Calculations with r2SCAN+rVV10 in VASP 6.6.1 provide the band gaps of 8 crystals that contain fluorine, which are given in the table below. Of the quantities listed, only the mean atomic mass is obtained from the formula rather than from the calculations.

| crystal | band gap (eV) | mean atomic mass (u) |
|---|---|---|
| VTeF2 (P4/mmm) | 0.000 | 54.13 |
| NiSb2F12 (P-1) | 3.186 | 35.35 |
| Ba2GeSnF8 (P4mm) | 3.910 | 51.50 |
| GeF2 (P2_12_12_1) | 4.387 | 36.88 |
| NbInF8 (Amm2) | 4.466 | 35.97 |
| CaClF (P4/nmm) | 6.267 | 31.51 |
| NaF (P6_3/mmc) | 6.303 | 20.99 |
| LiHF2 (R-3m) | 9.120 | 11.49 |

Of the crystals listed, LiHF2 has the largest band gap, 9.120 eV, and VTeF2 the smallest, 0.000 eV. In general, a larger band gap goes together with a lower mean atomic mass. Not every pair follows this pattern. For GeF2 the band gap is 4.387 eV and for NiSb2F12 it is 3.186 eV, so GeF2 has the larger band gap, yet the mean atomic mass of GeF2, 36.88 u, is higher than the 35.35 u of NiSb2F12.